**Table of minimum direct gap and electron affinity for films with (010) faces**

We calculated the minimum direct gap and electron affinity of 11 films with (010) faces with PBE, using SIESTA, and collected the results in this table. All geometries were relaxed with PBEsol first, and the values here were calculated on those.

| crystal | crystal structure | film | minimum direct gap (eV) | electron affinity (eV) |
|---|---|---|---|---|
| AlGa4SbAs4(010) | Cm | 6.1 Å | 0.4 | 4.7 |
| PtI2(010) | P2_1/c | 8.5 Å | 0.7 | 4.9 |
| GaInAs2(010) | Cm | 10.4 Å | 1.0 | 3.9 |
| Pb6SeS5(010) | C2/m | 12.6 Å | 1.0 | 3.3 |
| Al2Ga3AsP4(010) | Cm | 7.8 Å | 1.5 | 4.1 |
| Sc2InN3(010) | Immm | 4.5 Å | 1.6 | 2.4 |
| Ta2O5(010) | Pmmn | 13.0 Å | 1.9 | 4.6 |
| Zn2CdHgS4(010) | Cm | 7.9 Å | 2.1 | 3.7 |
| TaAlO4(010) | Pbcn | 11.3 Å | 3.3 | 3.7 |
| ZrHfO4(010) | P2_1/m | 7.1 Å | 3.6 | 2.1 |
| HfGeO4(010) | P2_1/m | 5.8 Å | 4.5 | 3.0 |

At 4.5 eV, the minimum direct gap of HfGeO4(010) is the largest minimum direct gap here. The smallest minimum direct gap is that of AlGa4SbAs4(010), at 0.4 eV. There is a general tendency here: the minimum direct gap is mostly smaller where the electron affinity is larger.

Not every pair fits. The electron affinity of Ta2O5(010) is larger than that of Pb6SeS5(010) (4.6 eV against 3.3 eV), and still the minimum direct gap of Ta2O5(010) is larger (1.9 eV against 1.0 eV). On average, the minimum direct gap is 3.3 eV for the 4 crystals that contain oxygen and 1.2 eV for the rest.